# Calculated volume per atom, lattice parameter b and band gap of crystals of space group C2/m that contain tellurium

This table collects calculated volume per atom, lattice parameter b and band gap for 13 crystals of space group C2/m that contain tellurium. All values come from rev-vdW-DF2 calculations carried out in Quantum ESPRESSO.

```
crystal,volume per atom (Å³),b (Å),band gap (eV)
MoTeSe,23.22,3.426,0.7
ReMoTe4,25.66,3.426,0.0
TiMoTe4,26.19,3.607,0.0
NbTe2,26.39,3.660,0.0
Hf3Te2Se2S2,26.86,3.772,0.0
In2TeSe,29.57,4.309,0.4
Bi2TeSeS,29.87,4.198,0.2
PdGeTe3,30.22,3.980,0.0
GaTe,30.39,4.135,0.6
AlTe,31.39,4.114,1.4
TeBr,33.18,4.117,0.6
GeSnBi4Te8,33.25,4.401,0.4
SnBiSbTe4,33.34,4.407,0.2
```

The 3 crystals that contain molybdenum have a mean lattice parameter b of 3.486 Å, against 4.109 Å for the others. As a rule, though not without exceptions, the crystals whose volume per atom is larger also have the larger lattice parameter b. Compared with In2TeSe, AlTe has the larger volume per atom (31.39 Å³ against 29.57 Å³) and yet the smaller lattice parameter b (4.114 Å against 4.309 Å). Another exception concerns TeBr and Bi2TeSeS. Of the two, TeBr has the larger volume per atom, 33.18 Å³ as opposed to 29.87 Å³, whereas its lattice parameter b is smaller: 4.117 Å for TeBr and 4.198 Å for Bi2TeSeS.